# Volume per atom and density in a set of crystals of space group R-3m that contain selenium

Using VASP 6.6.1 with LDA, we calculated the volume per atom and density for 6 crystals of space group R-3m that contain selenium. The table shows what came out. The mean atomic mass in the table is not a result of the calculations. It follows directly from the formula.

| crystal | mean atomic mass (u) | volume per atom (Å³) | density (g/cm³) |
|---|---|---|---|
| Sn2SeS | 87.1 | 24.387 | 5.93 |
| CdSn3Se2S2 | 86.3 | 23.403 | 6.13 |
| NaYSe2 | 67.5 | 23.999 | 4.67 |
| Ge2SeS | 64.1 | 19.815 | 5.37 |
| Pb2SeS | 131.4 | 26.345 | 8.28 |
| Sb2Se3 | 96.1 | 25.515 | 6.25 |

- On the whole, the volume per atom goes up with the mean atomic mass: where the mean atomic mass is higher, the volume per atom tends to be larger too.
- The tendency does not hold everywhere. Compare CdSn3Se2S2 and NaYSe2: the mean atomic mass is 86.3 u for CdSn3Se2S2 and 67.5 u for NaYSe2, while the volume per atom is 23.403 Å³ for CdSn3Se2S2 and 23.999 Å³ for NaYSe2, so the volume per atom of CdSn3Se2S2 is smaller.
- Of the crystals in the table, Pb2SeS has the largest volume per atom, at 26.345 Å³, and Ge2SeS has the smallest volume per atom, at 19.815 Å³.
- The series Ge2SeS 19.815 Å³, Sn2SeS 24.387 Å³, Pb2SeS 26.345 Å³ swaps one element for the next one down its group, and each step raises the volume per atom.